### Table of static permittivity, density and electronic permittivity: crystals of three elements

Below are 10 crystals of three elements. Their static permittivity, density and electronic permittivity come from r2SCAN calculations run in the unnamed plane-wave code.

\begin{tabular}{lrrrr}
\hline
crystal & structure & static relative permittivity & density (g/cm³) & electronic relative permittivity \\
\hline
ThTi2O6 & C2/c & 34.0 & 6.43 & 5.2 \\
BaSrO2 & R-3m & 28.7 & 5.57 & 3.7 \\
Zr2SN2 & P6\_3/mmc & 21.7 & 5.52 & 8.6 \\
ZnSiO3 & Imm2 & 12.3 & 5.40 & 3.8 \\
ZrGeO4 & I4\_1/amd & 14.6 & 5.35 & 4.2 \\
RbBiF6 & R-3 & 5.4 & 5.07 & 2.2 \\
MgCdTe2 & Cm & 8.8 & 4.72 & 6.0 \\
Cd3Br4F2 & I4/mmm & 13.5 & 4.26 & 3.0 \\
Be4SO3 & P-43m & 9.3 & 2.81 & 3.6 \\
Ca2MgS3 & Cc & 6.2 & 1.99 & 3.6 \\
\hline
\end{tabular}

In most cases a crystal whose density is higher than another's also has a static permittivity that is higher. One case against the tendency: RbBiF6 has a density of 5.07 g/cm³ and Be4SO3 one of 2.81 g/cm³, but the static permittivity of RbBiF6 (5.4) is lower than that of Be4SO3 (9.3). The 3 crystals that contain sulfur have a mean density of 3.44 g/cm³, the others one of 5.26 g/cm³. The density is highest for ThTi2O6 (6.43 g/cm³) and lowest for Ca2MgS3 (1.99 g/cm³).